# Density and density of states near the Fermi level of crystals that contain aluminium

This table holds the density and density of states near the Fermi level of 14 crystals that contain aluminium. The numbers come from LDA calculations run in VASP.

```
crystal,structure,density (g/cm³),DOS within 0.2 eV of the Fermi level (states/eV per atom)
TaAl3,I4/mmm,7.109,0.148
Hf2Al3Ni,R-3m,8.865,0.909
Al4Pt3Rh,R3,11.784,0.449
KZn2Al2,I4/mmm,3.606,0.462
Li2AlAg,F-43m,4.245,0.314
Al2CoRu,P2_1,7.083,0.785
AlCo6W,P4/mmm,11.004,1.197
CsZn2Al2,I4/mmm,4.554,0.607
Al6CuRuMo,I4mm,4.733,0.399
Sc2AlBi3,P-6m2,7.894,0.383
La2ZnAlAg4,R-3m,8.029,0.546
Al4CoNi,R-3m,4.324,0.507
PrAlGe,I4_1md,6.349,4.045
TaAlRu2,Heusler,12.043,0.043
```

We find no clear link between density and density of states near the Fermi level in this data. Of all crystals in the table, PrAlGe has the highest density of states near the Fermi level (4.045 states/eV per atom). TaAlRu2 has the lowest density of states near the Fermi level (0.043 states/eV per atom).

LDA usually gives volumes slightly smaller than measured. Densities then come out slightly too high.